The table below lists the maximum gap near the Fermi level, distance to the site's neighbours and change in volume per atom of 9 point defects in crystals that contain oxygen, as I calculated them with PBE in VASP 6.6.1.

```json
[
  {"crystal": "Cu2O", "crystal structure": "Pn-3m", "defect": "12.5% Mg", "max. gap near the Fermi level (eV)": 0.5, "mean distance to neighbours (Å)": 1.93, "change in volume (%)": 4.0},
  {"crystal": "SnSiO4", "crystal structure": "Cmmm", "defect": "25% Ga", "max. gap near the Fermi level (eV)": 1.7, "mean distance to neighbours (Å)": 2.02, "change in volume (%)": 3.6},
  {"crystal": "Ga2O3", "crystal structure": "R-3c", "defect": "12.5% Ge", "max. gap near the Fermi level (eV)": 1.7, "mean distance to neighbours (Å)": 2.05, "change in volume (%)": 2.5},
  {"crystal": "CeO2", "crystal structure": "fluorite", "defect": "12.5% N", "max. gap near the Fermi level (eV)": 1.1, "mean distance to neighbours (Å)": 2.40, "change in volume (%)": 1.1},
  {"crystal": "LiNbO2", "crystal structure": "P6_3/mmc", "defect": "Zr-doped, +1% biaxial strain in the (0001) plane, cell of 32 atoms", "max. gap near the Fermi level (eV)": 1.4, "mean distance to neighbours (Å)": 2.19, "change in volume (%)": 0.0},
  {"crystal": "Sb2O5", "crystal structure": "C2/c", "defect": "As-doped, cell of 28 atoms", "max. gap near the Fermi level (eV)": 0.6, "mean distance to neighbours (Å)": 1.99, "change in volume (%)": -0.1},
  {"crystal": "Zr3HfO8", "crystal structure": "P-4m2", "defect": "16.7% Ta", "max. gap near the Fermi level (eV)": 3.7, "mean distance to neighbours (Å)": 1.98, "change in volume (%)": -0.5},
  {"crystal": "BaZrO3", "crystal structure": "cubic perovskite", "defect": "12.5% Ta", "max. gap near the Fermi level (eV)": 3.0, "mean distance to neighbours (Å)": 2.04, "change in volume (%)": -0.9},
  {"crystal": "WMoO6", "crystal structure": "Amm2", "defect": "V-doped, cell of 32 atoms", "max. gap near the Fermi level (eV)": 1.4, "mean distance to neighbours (Å)": 1.78, "change in volume (%)": -1.2}
]
```

In this table the largest distance to the site's neighbours belongs to CeO2 with 12.5% N, with 2.40 Å, and the smallest distance to the site's neighbours to V-doped WMoO6, with 1.78 Å. In these data the distance to the site's neighbours shows no clear dependence on the change in volume per atom.